**The ionisation energy, surface energy and minimum direct gap of films that contain arsenic from calculation**

For 7 films that contain arsenic, the ionisation energy, surface energy and minimum direct gap listed in the table are results of calculations carried out with GPAW with local orbitals at the PBEsol level.

| crystal | crystal structure | film | ionisation energy (eV) | surface energy (J/m²) | minimum direct gap (eV) |
|---|---|---|---|---|---|
| GaInBiAs(11-20) | R3m | 11.0 Å | 4.31 | 0.487 | 0.4 |
| AlGa2SbAs2(010) | Imm2 | 10.3 Å | 4.68 | 0.678 | 0.9 |
| AlGa2BAs4(11-20) | P3m1 | 7.7 Å | 5.07 | 0.494 | 1.3 |
| MgAs2O6(100) | P4_2/mnm | 4.5 Å | 8.39 | 0.724 | 2.6 |
| GaInSbAs(11-20) | P3m1 | 8.6 Å | 4.77 | 0.346 | 1.0 |
| AlGaSbAs(11-20) | P3m1 | 4.2 Å | 5.23 | 0.542 | 1.6 |
| AlIn2SbAs2(11-20) | P3m1 | 8.7 Å | 4.85 | 0.582 | 1.0 |

On the whole, the ionisation energy and the minimum direct gap rise together: where the ionisation energy is higher, the minimum direct gap is usually larger too. Those 3 crystals in the table that contain indium show a mean ionisation energy of 4.64 eV, the rest one of 5.84 eV. The highest ionisation energy in the set belongs to MgAs2O6(100) (8.39 eV), and the lowest to GaInBiAs(11-20) (4.31 eV).